# Calculated density of states near the Fermi level and Fermi velocity for crystals that contain molybdenum

The table gives density of states near the Fermi level and Fermi velocity for 10 crystals that contain molybdenum, calculated with optB86b-vdW in VASP 6.6.1. The structures used here had been relaxed with PBEsol. The mean atomic masses are fixed by the formulas and were not calculated.

```
crystal                mean atomic mass (u)  DOS within 0.2 eV of the Fermi level (states/eV per atom)  mean Fermi velocity (×10⁵ m/s)
CrMo (Cmmm)                            74.0                                                      0.779                             5.6
CoMoSi (half-Heusler)                  61.0                                                      1.347                             1.9
TiMoC (P3m1)                           51.9                                                      0.635                             2.1
WMo (Cmmm)                            139.9                                                      0.543                             7.8
TaMoN2 (P-3m1)                         76.2                                                      0.389                             6.1
TaMo2 (Fmmm)                          124.3                                                      0.510                             7.8
HfMoN2 (P-6m2)                         75.6                                                      0.270                             2.4
TaNbMo2 (Heusler)                     116.4                                                      0.583                             8.1
WMo2 (Fmmm)                           125.2                                                      0.580                             7.3
NaMoSO (R3m)                           41.7                                                      0.398                             4.5
```

As a rule, though not in every case, the crystals with a higher Fermi velocity also have a higher mean atomic mass. TaNbMo2 and WMo2 go against this tendency. The Fermi velocity of TaNbMo2 is 8.1 ×10⁵ m/s and that of WMo2 is 7.3 ×10⁵ m/s, but the mean atomic mass of TaNbMo2, 116.4 u, is lower than that of WMo2, 125.2 u. NaMoSO and CoMoSi are also an exception: NaMoSO has the higher Fermi velocity (4.5 ×10⁵ m/s against 1.9 ×10⁵ m/s), yet its mean atomic mass is lower (41.7 u against 61.0 u). The Fermi velocity is highest for TaNbMo2 and lowest for CoMoSi.